The table lists 10 crystals that contain tantalum with their c-axis product of resistivity and mean free path, minimum optical phonon frequency and Drude plasma energy, calculated with PBEsol in the unnamed code.

```
crystal,structure,c-axis product of resistivity and mean free path (×10⁻¹⁶ Ω m²),min. optical phonon at Γ (cm⁻¹),Drude plasma energy (eV)
Ti2TaMo3,P4/mmm,5.35,47,7.5
Ta2MoC3,P-3m1,8.28,107,6.3
TaSiC2,P-6m2,8.37,-198,6.2
TiTaWC3,I4mm,20.44,123,6.1
TaNbAl2,I4/mmm,8.40,135,5.5
TaRuN,P4/nmm,25.00,73,5.3
TaAlCoRh,P4mm,9.21,131,5.3
TiTa2CN2,P-6m2,13.80,109,4.5
TiTaGe,I4/mmm,15.59,116,4.1
TiTaNb2C2,P3m1,14.70,-46,3.1
```

The minimum optical phonon frequency of TaNbAl2, 135 cm⁻¹, is the highest minimum optical phonon frequency in the table. At the other end stands TaSiC2 with -198 cm⁻¹. The minimum optical phonon frequency does not follow the c-axis product of resistivity and mean free path in any clear way here. Similar c-axis product of resistivity and mean free path, different minimum optical phonon frequency: TaSiC2 has 8.37 ×10⁻¹⁶ Ω m² and -198 cm⁻¹, TaNbAl2 has 8.40 ×10⁻¹⁶ Ω m² and 135 cm⁻¹. A negative value in the phonon frequency table is to be read as an imaginary frequency. This means the structure is not stable as given.